Lattice parameter a and density of states near the Fermi level for a set of crystals of space group P3m1 that contain sulfur

For this exercise we took 12 crystals of space group P3m1 that contain sulfur and calculated their lattice parameter a and density of states near the Fermi level with PBE+D3(BJ), using GPAW 26.7.0. The results are in the table.

| crystal | a (Å) | DOS within 0.2 eV of the Fermi level (states/eV per atom) |
|---|---|---|
| TiMoTeS3 | 3.2526 | 0.626 |
| Nb2SeS3 | 3.3305 | 0.883 |
| NbReSe3S | 3.3429 | 0.735 |
| PtMoTe2S2 | 3.3880 | 0.450 |
| TaMoTe2S2 | 3.3909 | 0.612 |
| WSnSe2S2 | 3.3968 | 0.239 |
| HfTa2SeS5 | 3.4413 | 0.435 |
| WSnTeS3 | 3.4526 | 0.139 |
| TiTeS | 3.5099 | 0.430 |
| ZrTi2Se5S | 3.5536 | 0.236 |
| ZrPtSe3S | 3.7015 | 0.161 |
| Sn2Se3S | 3.7914 | 0.399 |

As a rule, a larger lattice parameter a went along with a lower density of states near the Fermi level in this table. The rule was a tendency, and it had exceptions. The trend did not hold for every pair. Sn2Se3S had the larger lattice parameter a (3.7914 Å against 3.4526 Å), yet its density of states near the Fermi level (0.399 states/eV per atom) was higher than that of WSnTeS3 (0.139 states/eV per atom). The highest density of states near the Fermi level in the table belonged to Nb2SeS3, with 0.883 states/eV per atom, and the lowest to WSnTeS3, with 0.139 states/eV per atom.